Calculated longitudinal speed of sound and transverse speed of sound of crystals of space group Cc

Values of longitudinal speed of sound and transverse speed of sound are given for 12 crystals of space group Cc. All were obtained from MACE-MPA-0 calculations performed with MACE 0.3.16.

```json
[
  {"crystal": "ScAl2N3", "longitudinal speed of sound (km/s)": 8.8, "transverse speed of sound (km/s)": 4.832},
  {"crystal": "Ti2N2O", "longitudinal speed of sound (km/s)": 8.6, "transverse speed of sound (km/s)": 4.566},
  {"crystal": "AlP3O9", "longitudinal speed of sound (km/s)": 7.3, "transverse speed of sound (km/s)": 4.647},
  {"crystal": "ScInO3", "longitudinal speed of sound (km/s)": 6.5, "transverse speed of sound (km/s)": 3.417},
  {"crystal": "Mg2HfSiO6", "longitudinal speed of sound (km/s)": 5.8, "transverse speed of sound (km/s)": 3.151},
  {"crystal": "Na4GeO3", "longitudinal speed of sound (km/s)": 4.9, "transverse speed of sound (km/s)": 2.760},
  {"crystal": "BaGa2O4", "longitudinal speed of sound (km/s)": 4.9, "transverse speed of sound (km/s)": 2.595},
  {"crystal": "Ni3PdGe4", "longitudinal speed of sound (km/s)": 4.7, "transverse speed of sound (km/s)": 2.376},
  {"crystal": "YNbCd2O6", "longitudinal speed of sound (km/s)": 3.8, "transverse speed of sound (km/s)": 1.474},
  {"crystal": "CuAgAsS3", "longitudinal speed of sound (km/s)": 3.8, "transverse speed of sound (km/s)": 1.826},
  {"crystal": "AlGaSe3", "longitudinal speed of sound (km/s)": 3.7, "transverse speed of sound (km/s)": 2.196},
  {"crystal": "MnAgAsS3", "longitudinal speed of sound (km/s)": 3.5, "transverse speed of sound (km/s)": 1.656}
]
```

In general, the longitudinal speed of sound is higher where the transverse speed of sound is higher. AlGaSe3 and YNbCd2O6 are one exception. AlGaSe3 has the higher transverse speed of sound of the two, 2.196 km/s compared with 1.474 km/s, while its longitudinal speed of sound, 3.7 km/s, is lower than that of YNbCd2O6, 3.8 km/s. Averaged over the 3 crystals that contain aluminium, the transverse speed of sound is 3.892 km/s. Over the other crystals it is 2.647 km/s.

Some of the crystals considered exist only on paper, and calculations of this type do not show whether all of them can be produced.